## Crystals that contain niobium: formation energy and density

Each of the 9 crystals that contain niobium in this table has its formation energy and density given, calculated with PBE in VASP.

| crystal | structure | formation energy (eV/atom) | density (g/cm³) |
|---|---|---|---|
| ZrNbSi2O8 | P1 | -2.7397 | 2.19 |
| Li3NbGa3O8 | R-3m | -1.9524 | 4.74 |
| Nb3VB4 | Pm | -0.7756 | 7.08 |
| TiNbVCo9 | P4mm | -0.2038 | 8.77 |
| ZrHfNbCN2 | P4/mmm | -1.2956 | 9.44 |
| TaNbB4 | Immm | -0.6939 | 9.49 |
| Ta3Nb3C4N2 | Pm | -0.5186 | 10.33 |
| Ta2NbAlCo8 | C2/m | -0.2801 | 10.72 |
| Nb2CoIr | P4/mmm | -0.2962 | 12.03 |

- Crystals with a higher formation energy mostly have a higher density too.
- TiNbVCo9 and Ta3Nb3C4N2 go against this. TiNbVCo9 has the higher formation energy, -0.2038 eV/atom to -0.5186 eV/atom, while its density of 8.77 g/cm³ is lower than the 10.33 g/cm³ of Ta3Nb3C4N2.
- The formation energy ranges from -2.7397 eV/atom for ZrNbSi2O8 up to -0.2038 eV/atom for TiNbVCo9.
- Averaged over the 3 crystals that contain cobalt, the formation energy is -0.2600 eV/atom. Over the remaining ones it is -1.3293 eV/atom.